We calculated the change in volume per atom and distance to the site's neighbours of 8 point defects in crystals that contain indium. The method was MACE-MPA-0, and the program was MACE.

```
crystal     crystal structure                      defect  change in volume (%)  mean distance to neighbours (Å)
InSb              zinc blende  Fe-doped, cell of 32 atoms                -2.768                             2.54
AlGaIn2O6               P-6m2                      25% Mg                -1.601                             2.16
YSc2In2N5                I4mm                      25% Ti                -0.303                             2.28
Na2In3AgS6               C2/m   P-doped, cell of 36 atoms                 0.329                             2.76
ZnIn2Se4                I-42m                      25% Si                -4.687                             2.33
YScInN3                  P3m1  Ti-doped, cell of 24 atoms                -1.522                             2.24
Sc2InN3                  Immm  Zr-doped, cell of 30 atoms                 0.441                             2.26
In3SbAs2                   Pm  Si-doped, cell of 24 atoms                -1.996                             2.53
```

Knowing the change in volume per atom of a crystal in this table does not help predict its distance to the site's neighbours.